Calculated values of defect formation energy and density of states near the Fermi level are given below for 12 gallium vacancies. All calculations used PBEsol and were run in Quantum ESPRESSO.

<table>
<tr><th>crystal</th><th>crystal structure</th><th>defect</th><th>defect formation energy (eV)</th><th>DOS within 0.4 eV of the Fermi level (states/eV per atom)</th></tr>
<tr><td>Ga6AsN5</td><td>P3m1</td><td>Ga vacancy (site 6 of 6), cell of 35 atoms</td><td>-1.89</td><td>0.071</td></tr>
<tr><td>AlGa2PN2</td><td>P3m1</td><td>Ga vacancy (site 1 of 4), cell of 35 atoms</td><td>-0.55</td><td>0.087</td></tr>
<tr><td>AlGa4PN4</td><td>R3m</td><td>Ga vacancy (site 1 of 4), cell of 29 atoms</td><td>-0.24</td><td>0.074</td></tr>
<tr><td>Al4Ga2As3N3</td><td>P3m1</td><td>Ga vacancy (4-fold site), cell of 35 atoms</td><td>-0.13</td><td>0.134</td></tr>
<tr><td>GaInSbP</td><td>R3m</td><td>Ga vacancy, cell of 27 atoms</td><td>0.58</td><td>0.174</td></tr>
<tr><td>Ga2AsN</td><td>P3m1</td><td>Ga vacancy (3-fold site), cell of 35 atoms</td><td>0.91</td><td>0.153</td></tr>
<tr><td>Al2Ga2SbN3</td><td>Pm</td><td>Ga vacancy (next to 1 N), cell of 31 atoms</td><td>0.96</td><td>0.191</td></tr>
<tr><td>AlGaAsN</td><td>R3m</td><td>Ga vacancy, cell of 27 atoms</td><td>1.13</td><td>0.175</td></tr>
<tr><td>NbVGa6</td><td>C2/m</td><td>Ga vacancy (next to 8 Ga, 2 Nb and 2 V), cell of 23 atoms</td><td>1.27</td><td>0.386</td></tr>
<tr><td>YGa3</td><td>P6_3/mmc</td><td>Ga vacancy, cell of 23 atoms</td><td>1.37</td><td>0.370</td></tr>
<tr><td>Cr2GaC</td><td>P6_3/mmc</td><td>Ga vacancy, cell of 31 atoms</td><td>1.92</td><td>0.860</td></tr>
<tr><td>TiGa</td><td>P4/mmm</td><td>Ga vacancy, cell of 31 atoms</td><td>2.55</td><td>0.778</td></tr>
</table>

- There is a general tendency for the density of states near the Fermi level to be higher where the defect formation energy is higher.
- This does not hold for every pair. The Ga vacancy in AlGa4PN4 has the higher defect formation energy (-0.24 eV against -0.55 eV for the Ga vacancy in AlGa2PN2), yet its density of states near the Fermi level is lower: 0.074 states/eV per atom against 0.087 states/eV per atom.
- For the 7 entries that contain nitrogen, the mean density of states near the Fermi level is 0.126 states/eV per atom. The remaining entries have a mean of 0.514 states/eV per atom.

All defects are taken as neutral. Energies refer to exchange of atoms with the pure elements.